For 11 crystals of space group P-6m2, the elastic constant C11, maximum zone-centre phonon frequency without LO shift, volume per atom and minimum optical phonon frequency were computed with PET-OMat-S in UPET. The table shows them.

```json
[
  {"crystal": "TiW2CN2", "C11 (GPa)": 652.9, "max. phonon at Γ, no LO shift (cm⁻¹)": 683.28, "volume per atom (Å³)": 10.260, "min. optical phonon at Γ (cm⁻¹)": 139.9},
  {"crystal": "TaNb4N5", "C11 (GPa)": 591.7, "max. phonon at Γ, no LO shift (cm⁻¹)": 648.28, "volume per atom (Å³)": 11.074, "min. optical phonon at Γ (cm⁻¹)": 95.0},
  {"crystal": "NiCu2Sn", "C11 (GPa)": 96.7, "max. phonon at Γ, no LO shift (cm⁻¹)": 282.32, "volume per atom (Å³)": 16.085, "min. optical phonon at Γ (cm⁻¹)": 91.6},
  {"crystal": "Co3Pd", "C11 (GPa)": 302.2, "max. phonon at Γ, no LO shift (cm⁻¹)": 279.28, "volume per atom (Å³)": 12.145, "min. optical phonon at Γ (cm⁻¹)": 90.5},
  {"crystal": "Cu2AuSn", "C11 (GPa)": 99.1, "max. phonon at Γ, no LO shift (cm⁻¹)": 231.95, "volume per atom (Å³)": 18.123, "min. optical phonon at Γ (cm⁻¹)": 83.8},
  {"crystal": "Cu6RhIr", "C11 (GPa)": 240.3, "max. phonon at Γ, no LO shift (cm⁻¹)": 244.08, "volume per atom (Å³)": 12.572, "min. optical phonon at Γ (cm⁻¹)": 74.0},
  {"crystal": "InCo3NiCu3", "C11 (GPa)": 218.5, "max. phonon at Γ, no LO shift (cm⁻¹)": 273.05, "volume per atom (Å³)": 12.455, "min. optical phonon at Γ (cm⁻¹)": 66.7},
  {"crystal": "GaCu6Bi", "C11 (GPa)": 117.0, "max. phonon at Γ, no LO shift (cm⁻¹)": 208.58, "volume per atom (Å³)": 14.459, "min. optical phonon at Γ (cm⁻¹)": 58.6},
  {"crystal": "Ge3Pb", "C11 (GPa)": 75.2, "max. phonon at Γ, no LO shift (cm⁻¹)": 246.38, "volume per atom (Å³)": 28.496, "min. optical phonon at Γ (cm⁻¹)": 29.4},
  {"crystal": "Rb2HfCdS4", "C11 (GPa)": 41.3, "max. phonon at Γ, no LO shift (cm⁻¹)": 363.27, "volume per atom (Å³)": 32.263, "min. optical phonon at Γ (cm⁻¹)": 19.6},
  {"crystal": "Cd3Ge3B2C2", "C11 (GPa)": 147.2, "max. phonon at Γ, no LO shift (cm⁻¹)": 636.59, "volume per atom (Å³)": 15.952, "min. optical phonon at Γ (cm⁻¹)": -227.1}
]
```

In most cases, the crystal with the larger volume per atom has the lower elastic constant C11. Not every pair follows the tendency. Cu2AuSn has a larger volume per atom than NiCu2Sn (18.123 Å³ against 16.085 Å³), yet its elastic constant C11 of 99.1 GPa is higher than the 96.7 GPa of NiCu2Sn.

The phonon table lists imaginary frequencies as negative values. Any such value shows that the structure is not stable in this form.